The table lists minimum optical phonon frequency, elastic constant C12 and elastic constant C11 for 11 crystals of three elements, calculated with SevenNet-0+D3(BJ) in SevenNet 0.13.0. The mean atomic mass is not a calculated result. It follows from the chemical formula.

| crystal | min. optical phonon at Γ (cm⁻¹) | mean atomic mass (u) | C12 (GPa) | C11 (GPa) |
|---|---|---|---|---|
| In2BiAs (P-4m2) | 40.4 | 128.4 | 32.38 | 54 |
| Ga4TeSe3 (P3m1) | 18.7 | 80.4 | 24.94 | 66 |
| BSbO4 (I-4) | 156.3 | 32.8 | 0.28 | 66 |
| MnCdSe2 (R3m) | 35.6 | 81.3 | 45.99 | 68 |
| GaInSe2 (P-6m2) | 18.1 | 85.6 | 31.03 | 71 |
| Ga3InSe4 (P3m1) | 18.4 | 80.0 | 28.55 | 74 |
| GaIn4P5 (R3m) | 39.2 | 68.4 | 47.91 | 101 |
| ZrHf3Se8 (P-42m) | 20.0 | 104.9 | 91.70 | 149 |
| HfZn2O4 (spinel) | 104.8 | 53.3 | 147.89 | 198 |
| MgGeO3 (R32) | 199.7 | 29.0 | 133.53 | 302 |
| YScN2 (P4/mmm) | 190.2 | 40.5 | 136.18 | 331 |

Of all entries, HfZn2O4 shows the highest elastic constant C12 (147.89 GPa) and BSbO4 the lowest (0.28 GPa). The data show a tendency for elastic constant C11 to increase with elastic constant C12: entries with a higher elastic constant C12 mostly have a higher elastic constant C11. The tendency does not hold for In2BiAs compared with Ga3InSe4. With elastic constant C12 values of 32.38 GPa and 28.55 GPa, their elastic constants C11 are 54 GPa and 74 GPa, so the elastic constant C11 of In2BiAs is lower.